Films that contain nickel compared by maximum atomic spin moment and density of states near the Fermi level

For this exercise we calculated the maximum atomic spin moment and density of states near the Fermi level of 11 films that contain nickel with optB88-vdW, using SIESTA, and collected the results in the table. Keep in mind that the geometries come from a PBEsol relaxation carried out beforehand.

```
crystal        crystal structure                     film  max. spin moment of an atom (μB)  DOS within 0.2 eV of the Fermi level (states/eV per atom)
AlNi3(111)            Cu3Au type                    8.1 Å                              0.25                                                       1.01
NiCu(11-20)              WC type                    8.6 Å                              0.34                                                       1.05
CoNiRu(0001)                   –  12 Å, Ru at the surface                              1.23                                                       1.38
CoNi2(0001)                    –  12 Å, Ni at the surface                              1.67                                                       1.28
CoNiPt(0001)                   –  12 Å, Pt at the surface                              1.75                                                       1.13
CoNi2Cu2(110)             I4/mmm                    7.0 Å                              1.82                                                       0.94
CoNiCu(100)                 Imm2                    3.7 Å                              1.86                                                       1.33
Co4NiPt2(100)               C2/m                    8.5 Å                              1.91                                                       1.27
FeNi2(001)                  P2/m                    6.0 Å                              2.87                                                       1.02
FeNiPt2(110)                Pmmm                    8.6 Å                              3.17                                                       1.08
MnFeNiPd(110)               P4mm                    5.7 Å                              4.14                                                       0.79
```

The density of states near the Fermi level ranges from 0.79 states/eV per atom for MnFeNiPd(110) to 1.38 states/eV per atom for CoNiRu(0001). Knowing the maximum atomic spin moment of a crystal here tells us little about its density of states near the Fermi level. The 6 crystals that contain cobalt have a mean density of states near the Fermi level of 1.22 states/eV per atom, the others one of 0.99 states/eV per atom.